The table below gives work function and density of states near the Fermi level for 9 films that contain boron. All values were obtained from PBE calculations carried out in GPAW 26.7.0. All structures used here were relaxed beforehand with PBEsol.

| crystal | crystal structure | film | work function (eV) | DOS within 0.2 eV of the Fermi level (states/eV per atom) |
|---|---|---|---|---|
| Sc5Hf2B14(11-20) | – | 11 Å, Hf at the surface | 4.07 | 0.42 |
| OsB2(100) | Pmmn | 8.6 Å | 5.08 | 0.25 |
| B3SbP2(110) | – | 10 Å, Sb at the surface | 3.81 | 0.17 |
| CoReB(100) | – | 8 Å, Co at the surface | 5.29 | 0.85 |
| Co2AuRe3B3(100) | – | 8 Å, Au at the surface | 5.27 | 0.65 |
| YB2C2(101) | P4/mbm | 10.2 Å | 3.48 | 0.21 |
| MgBC(11-20) | P-6m2 | 7.1 Å | 3.35 | 0.20 |
| MoB4(110) | Immm | 7.6 Å | 5.01 | 0.26 |
| Co2PdRe3B3(100) | – | 8 Å, Pd at the surface | 5.18 | 0.66 |

The density of states near the Fermi level ranges from 0.17 states/eV per atom for B3SbP2(110) to 0.85 states/eV per atom for CoReB(100). As a rule, though not without exceptions, the crystals with the larger work functions also show the higher densities of states near the Fermi level. OsB2(100) runs against this trend. Its work function is larger than that of Sc5Hf2B14(11-20) (5.08 eV against 4.07 eV), yet its density of states near the Fermi level is lower (0.25 states/eV per atom against 0.42 states/eV per atom). Taking only the 3 crystals that contain rhenium, the mean density of states near the Fermi level comes to 0.72 states/eV per atom. Over all other entries it is 0.25 states/eV per atom.